The table below lists the net spin moment per atom, volume per atom and density of 7 crystals of three elements, calculated at the PBEsol level with GPAW. The column of mean atomic masses is derived from the formulas and is not a result of the calculations.

| crystal | net moment per atom (μB) | volume per atom (Å³) | density (g/cm³) | mean atomic mass (u) |
|---|---|---|---|---|
| InMo4Se8 (F-43m) | 0.1 | 20.7 | 6.968 | 87 |
| MnGa2Hg2 (Fmmm) | 0.2 | 19.8 | 9.999 | 119 |
| InMo4S8 (F-43m) | 0.1 | 18.1 | 5.316 | 58 |
| V2CuS4 (spinel) | 0.4 | 16.5 | 4.225 | 42 |
| Nb5CrGa2 (P-4m2) | 0.2 | 16.0 | 8.487 | 82 |
| VPF (Cmmm) | 0.4 | 14.3 | 3.913 | 34 |
| NaNiF3 (cubic perovskite) | 0.0 | 12.0 | 3.842 | 28 |

- The mean atomic mass and the density tend to increase together, so that crystals whose mean atomic mass is higher mostly show a higher density.
- This trend does not hold for every pair, however. Of InMo4Se8 and Nb5CrGa2, InMo4Se8 has the higher mean atomic mass (87 u against 82 u), yet its density (6.968 g/cm³) is lower than that of Nb5CrGa2 (8.487 g/cm³).
- Despite heavier atoms, InMo4Se8 is less dense than Nb5CrGa2. The reason is its larger volume per atom, 20.7 Å³ compared with 16.0 Å³ for Nb5CrGa2.
- The highest density in the table is found for MnGa2Hg2, at 9.999 g/cm³, and the lowest for NaNiF3, at 3.842 g/cm³.